Table of density, volume per atom and band gap for crystals that contain zinc

Below are calculated values of density, volume per atom and band gap for 11 crystals that contain zinc. The calculations used revPBE+D3(BJ) in CP2K. Unlike the other columns, the mean atomic mass follows directly from the formula.

```
crystal             density (g/cm³)  volume per atom (Å³)  band gap (eV)  mean atomic mass (u)
ZnGeN2 (R3m)                   5.92                 11.65            0.0                  41.5
ZnSe (P4/nmm)                  5.88                 20.38            1.3                  72.2
ZnTe (zinc blende)             5.75                 27.86            1.4                  96.5
ZnO (zinc blende)              5.58                 12.11            0.8                  40.7
Zn3Sb2O8 (P2_1/c)              5.41                 13.40            0.9                  43.7
ZnF2 (Pbcn)                    4.79                 11.94            3.7                  34.5
ZnF2 (rutile)                  4.71                 12.14            3.6                  34.5
Mg5Zn2O7 (I4/mmm)              4.50                  9.60            2.5                  26.0
ZnGeP2 (I-42d)                 4.27                 19.43            1.3                  50.0
Cs4ZnAsP (R3m)                 3.65                 45.64            0.9                 100.4
Rb4ZnAsP (R3m)                 3.06                 39.79            0.8                  73.3
```

Cs4ZnAsP has the largest volume per atom in the table, at 45.64 Å³. Mg5Zn2O7 has the smallest, at 9.60 Å³. A higher mean atomic mass usually goes with a larger volume per atom here. This is a tendency, not a strict rule. ZnGeN2 has a higher mean atomic mass than ZnF2 (rutile), at 41.5 u against 34.5 u. Yet its volume per atom is smaller, at 11.65 Å³ against 12.14 Å³. ZnSe and Rb4ZnAsP are close in mean atomic mass: 72.2 u and 73.3 u. In volume per atom they are far apart: 20.38 Å³ and 39.79 Å³. Split the table into the 3 crystals that contain phosphorus and the rest. The mean volume per atom is 34.95 Å³ for the first group and 14.88 Å³ for the second.